Using the unnamed code with r2SCAN, we computed Debye temperature and lattice parameter a for 10 crystals of space group Pm-3m that contain sulfur. The values follow.

| crystal | elastic Debye temperature (K) | a (Å) |
|---|---|---|
| Cd4SO3 | 347.2 | 4.9183 |
| Cd4S3O | 320.2 | 5.2978 |
| Lu3PbS4 | 269.5 | 5.5273 |
| Yb4SeS3 | 295.6 | 5.6292 |
| Yb4Se3S | 267.7 | 5.7614 |
| Sn3PbS4 | 268.0 | 5.8542 |
| SnPb3S4 | 239.2 | 5.9413 |
| Pb4SeS3 | 221.0 | 6.0328 |
| Sr4TeS3 | 294.6 | 6.2386 |
| Sr4Te3S | 234.9 | 6.5669 |

With 347.2 K, Cd4SO3 tops the table in Debye temperature. At the bottom is Pb4SeS3, with 221.0 K. Crystals whose lattice parameter a is larger tend to have a lower Debye temperature. An exception: Sr4TeS3 has the larger lattice parameter a (6.2386 Å against 5.7614 Å for Yb4Se3S) but a higher Debye temperature (294.6 K against 267.7 K). Crystals that contain lead (4 in all) average 249.4 K in Debye temperature, against 293.4 K for the remaining ones.